Below are 15 crystals of space group P-3m1. Their band gaps come from HSE06 calculations run in VASP. All structures used here come from an earlier relaxation with PBE+D3(BJ). The mean atomic mass is not a calculated result. It follows directly from the formula.

| crystal | band gap (eV) | mean atomic mass (u) |
|---|---|---|
| MgH2O2 | 6.4 | 11.66 |
| ZrP2H2O6 | 6.1 | 22.83 |
| CdH2O2 | 3.3 | 29.28 |
| MgAl2SnO6 | 1.3 | 29.30 |
| Al2InN3 | 2.6 | 35.13 |
| HfSnO4 | 3.8 | 60.20 |
| NbSeS | 0.0 | 67.98 |
| HfSnS4 | 1.7 | 70.91 |
| TiSn3Se6S2 | 0.7 | 78.50 |
| Pt3SnS8 | 0.8 | 80.04 |
| MoTeS | 0.4 | 85.20 |
| GaInSe2 | 1.2 | 85.62 |
| Hf3Se2S4 | 0.8 | 91.29 |
| HfSnSe4 | 0.9 | 102.18 |
| HfSnTe4 | 0.0 | 134.60 |

On the whole, the band gap falls as the mean atomic mass rises: where the mean atomic mass is higher, the band gap tends to be smaller. Compare HfSnSe4 and NbSeS: the mean atomic mass is 102.18 u for HfSnSe4 and 67.98 u for NbSeS, while the band gap is 0.9 eV and 0.0 eV. So here the higher mean atomic mass goes with the larger band gap. The series HfSnO4 3.8 eV, HfSnS4 1.7 eV, HfSnSe4 0.9 eV, HfSnTe4 0.0 eV differs in one element only, taken from successive rows of one group. The band gap falls throughout. Taking only the 3 crystals that contain hydrogen, the mean band gap comes to 5.3 eV, against 1.2 eV for the remaining ones.